A table of estimated Vickers hardness and band gap for crystals of 5 elements

Collected here are 10 crystals of 5 elements together with their estimated Vickers hardness and band gap, as calculated in the unnamed code with r2SCAN. The mean atomic mass listed here follows from the formula and is not an outcome of the calculations.

| crystal | structure | estimated Vickers hardness (GPa) | band gap (eV) | mean atomic mass (u) |
|---|---|---|---|---|
| Al2B4Sb2AsP3 | Cm | 11.9 | 0.7 | 42.38 |
| AlB2SbAsP | Cm | 11.5 | 0.6 | 46.04 |
| Al2B4Sb2As3P | Cm | 11.3 | 0.7 | 49.71 |
| Al2Ga2SbAs2P | P2 | 6.6 | 0.8 | 62.00 |
| Al3In3SbAs2P3 | Pm | 5.5 | 0.4 | 65.83 |
| AlGaIn2As2P2 | Fmm2 | 5.9 | 1.2 | 67.27 |
| AlGa2In3As3P3 | P31m | 5.7 | 0.7 | 69.05 |
| Al3In3SbAs3P2 | P31m | 5.3 | 1.2 | 69.49 |
| Al3In3Sb2AsP3 | Pmm2 | 5.2 | 0.2 | 69.73 |
| Al3In3SbAs4P | Cm | 5.2 | 1.1 | 73.15 |

Crystals with a higher mean atomic mass tend to have a lower estimated Vickers hardness. One exception is AlGaIn2As2P2, which has a higher mean atomic mass than Al3In3SbAs2P3 (67.27 u against 65.83 u) but a higher estimated Vickers hardness (5.9 GPa against 5.5 GPa). The mean estimated Vickers hardness is 11.6 GPa for the 3 crystals that contain boron and 5.6 GPa for those that do not.